Here we collect 14 crystals that contain sulfur and list their effective electron mass, minimum direct gap, mean nearest-neighbour distance and density. All values were calculated with r2SCAN+rVV10, using the unnamed plane-wave code.

```
crystal           electron mass (mₑ)  minimum direct gap (eV)  mean nearest-neighbour distance (Å)  density (g/cm³)
Cd5TeSe3S (Imm2)                0.10                    0.901                                 2.64              5.5
Pb3TeS2 (I4/mmm)                0.18                    0.399                                 2.96              7.7
Ga3SeS2 (C2/m)                  0.20                    1.781                                 2.35              4.3
Mg5TeSe3S (Imm2)                0.25                    2.586                                 2.56              3.2
SiS2 (CdI2 type)                0.38                    2.313                                 2.31              2.8
GeSeS (P3m1)                    0.39                    1.013                                 2.47              4.8
Y2Bi2Te3S3 (Pm)                 0.42                    0.883                                 2.80              5.9
TiPtS4 (C2/m)                   0.44                    0.640                                 2.41              5.3
ZnSO4 (F-43m)                   0.52                    5.238                                 1.54              2.3
SrPtS2O (Cmcm)                  0.59                    0.753                                 2.38              6.2
MgSnS2 (P4/nmm)                 0.59                    1.196                                 2.58              3.3
WMoS4 (Pmma)                    0.63                    1.683                                 2.40              6.2
ZrHf3S8 (P-3m1)                 0.71                    1.834                                 2.55              5.4
C4S3Cl4 (P-1)                   2.03                    2.032                                 1.66              2.1
```

Compare density and minimum direct gap and you find that the higher the density, the smaller the minimum direct gap, in most but not all cases. The tendency does not hold everywhere. Take WMoS4 and TiPtS4: WMoS4 has the higher density, 6.2 g/cm³ against 5.3 g/cm³, but its minimum direct gap of 1.683 eV is larger than the 0.640 eV of TiPtS4. Of all the crystals listed, ZnSO4 has the largest minimum direct gap (5.238 eV) and Pb3TeS2 the smallest (0.399 eV).